Calculations with AM05, run in Quantum ESPRESSO, supplied the density of states near the Fermi level and Fermi velocity of the 11 crystals that contain tantalum collected in the table below. The structures themselves were not optimized in this step but had already been relaxed with r2SCAN. One column stands apart: the mean atomic mass is read off the formula, not obtained from the calculations.

| crystal | structure | DOS within 0.2 eV of the Fermi level (states/eV per atom) | mean Fermi velocity (×10⁵ m/s) | mean atomic mass (u) |
|---|---|---|---|---|
| TaCrN2 | Imm2 | 0.568 | 2.681 | 65.24 |
| TaAg3 | Cu3Au type | 1.795 | 2.181 | 126.14 |
| TaCo3 | Cu3Au type | 1.075 | 2.421 | 89.44 |
| TaSiC2 | P-4m2 | 0.513 | 4.051 | 58.26 |
| TaSi | Cmmm | 0.409 | 8.333 | 104.52 |
| TaMoN2 | Imm2 | 0.348 | 5.014 | 76.23 |
| TiTaCN | P4/mmm | 0.365 | 7.622 | 63.71 |
| TaW3 | Cu3Au type | 1.355 | 3.683 | 183.12 |
| TaMo3 | Cu3Au type | 1.557 | 3.363 | 117.20 |
| TaWN2 | Imm2 | 0.344 | 5.536 | 98.20 |
| TaWC2 | Pmm2 | 0.626 | 3.654 | 97.20 |

At one end of the range stands TaSi, whose Fermi velocity of 8.333 ×10⁵ m/s is the highest here. At the other end is TaAg3, with 2.181 ×10⁵ m/s. The Fermi velocity and the density of states near the Fermi level tend to pull in opposite directions: where the Fermi velocity is higher, the density of states near the Fermi level is usually lower.

The comparison between TaW3 and TaCrN2 breaks the pattern. The Fermi velocity is 3.683 ×10⁵ m/s for TaW3 and 2.681 ×10⁵ m/s for TaCrN2, but the density of states near the Fermi level of TaW3, 1.355 states/eV per atom, is higher than the 0.568 states/eV per atom found for TaCrN2. Although TaW3 and TaWC2 share almost the same Fermi velocity, namely 3.683 ×10⁵ m/s and 3.654 ×10⁵ m/s, they differ markedly in density of states near the Fermi level, with 1.355 states/eV per atom and 0.626 states/eV per atom.